# Calculated minimum optical phonon frequency, elastic constant C12 and transverse speed of sound of crystals of space group P-43m

We list below the minimum optical phonon frequency, elastic constant C12 and transverse speed of sound of 16 crystals of space group P-43m. None of these numbers is measured: all come from PET-OMat-S calculations run in UPET 0.3.1.

| crystal | min. optical phonon at Γ (cm⁻¹) | C12 (GPa) | transverse speed of sound (km/s) |
|---|---|---|---|
| MgMn3Te4 | 47 | 33.86 | 1.6 |
| Mg3Ag2Se4 | 36 | 41.49 | 1.6 |
| SiSn3C4 | 140 | 95.72 | 4.1 |
| Si3P4 | 167 | 45.73 | 4.7 |
| Mg4MoN4 | 171 | 72.39 | 4.7 |
| W3SiC4 | 108 | 211.18 | 2.1 |
| Zn3BeS4 | 93 | 56.87 | 3.3 |
| Na3CaYSe4 | 43 | 27.14 | 1.8 |
| TiSi3Ge4 | 80 | 50.91 | 2.5 |
| Sr4GeBr4 | 46 | 18.75 | 1.1 |
| Mg3Ag2Te4 | 13 | 34.42 | 1.3 |
| Li3NbS4 | 95 | 1.83 | 1.9 |
| Mg3ZnSe4 | 75 | 39.35 | 2.3 |
| GaIn3N4 | 119 | 101.93 | 3.2 |
| Mg3Ag2S4 | 56 | 42.17 | 2.1 |
| Mo3SiC4 | 142 | 194.51 | 2.7 |

As a rule of thumb, a higher minimum optical phonon frequency goes with a higher transverse speed of sound in this table, with some exceptions. Li3NbS4 and Mg3ZnSe4 go against this. Although Li3NbS4 has the higher minimum optical phonon frequency of the two (95 cm⁻¹ and 75 cm⁻¹), its transverse speed of sound of 1.9 km/s is lower than the 2.3 km/s of Mg3ZnSe4. A further exception is found for W3SiC4 and TiSi3Ge4. The minimum optical phonon frequency of W3SiC4 is higher (108 cm⁻¹ against 80 cm⁻¹), but its transverse speed of sound of 2.1 km/s is lower than the 2.5 km/s of TiSi3Ge4. Of the crystals in the table, 3 contain silver. Their mean minimum optical phonon frequency is 35 cm⁻¹, while that of the others is 102 cm⁻¹.